The table that follows reports the elastic constant C11, elastic constant C12 and formation energy of 9 crystals that contain tin, each calculated with PET-OMat-S in UPET.

\begin{tabular}{lrrrr}
\hline
crystal & structure & C11 (GPa) & C12 (GPa) & formation energy (eV/atom) \\
\hline
Ti2SnBrN3 & P4/mmm & 329.02 & 78.45 & -0.6457 \\
LuCo2GeSn & I4mm & 156.27 & 85.45 & -0.3738 \\
GeSn2Te2Se & P3m1 & 62.40 & 18.68 & -0.2637 \\
Si5GeSnC5 & P3 & 359.35 & 75.58 & 0.1024 \\
LiHgSnSb2 & P-4m2 & 24.48 & 49.34 & -0.0793 \\
InAg6Sn & P4/mmm & 81.83 & 70.04 & -0.0262 \\
PtSn3Se2S6 & R-3m & 67.31 & 21.56 & -0.3855 \\
CdSnPN & P3m1 & 73.76 & 74.86 & 0.3177 \\
CoCuAgSn & F-43m & 111.35 & 112.24 & 0.2076 \\
\hline
\end{tabular}

Among these crystals, CoCuAgSn has the highest elastic constant C12 at 112.24 GPa, while GeSn2Te2Se has the lowest at 18.68 GPa. There is a broad tendency for the elastic constant C12 to be higher in crystals whose elastic constant C11 is higher. The trend does not hold for Si5GeSnC5 and CoCuAgSn. Although the elastic constant C11 of Si5GeSnC5, 359.35 GPa, is higher than that of CoCuAgSn, 111.35 GPa, its elastic constant C12 is lower, at 75.58 GPa against 112.24 GPa.